Table of lattice parameter a and lattice parameter b for crystals of space group I2_12_12_1

All 8 crystals of space group I2_12_12_1 in the table were calculated in VASP with mBEEF, and the lattice parameter a and lattice parameter b given are the resulting values.

| crystal | a (Å) | b (Å) |
|---|---|---|
| CaSiAsP | 6.677 | 6.698 |
| MgSiSbAs | 6.049 | 6.186 |
| CdSiSbAs | 6.051 | 6.180 |
| CdSiAsP | 5.755 | 5.838 |
| MgSiAsP | 5.744 | 5.822 |
| ZnGeSbP | 5.732 | 5.808 |
| LiGaSeS | 5.648 | 5.750 |
| ZnSiAsP | 5.468 | 5.501 |

Broadly speaking, crystals whose lattice parameter a is larger mostly have a larger lattice parameter b too. One exception is CdSiSbAs against MgSiSbAs: CdSiSbAs has the larger lattice parameter a (6.051 Å against 6.049 Å), yet its lattice parameter b is smaller, at 6.180 Å compared with 6.186 Å.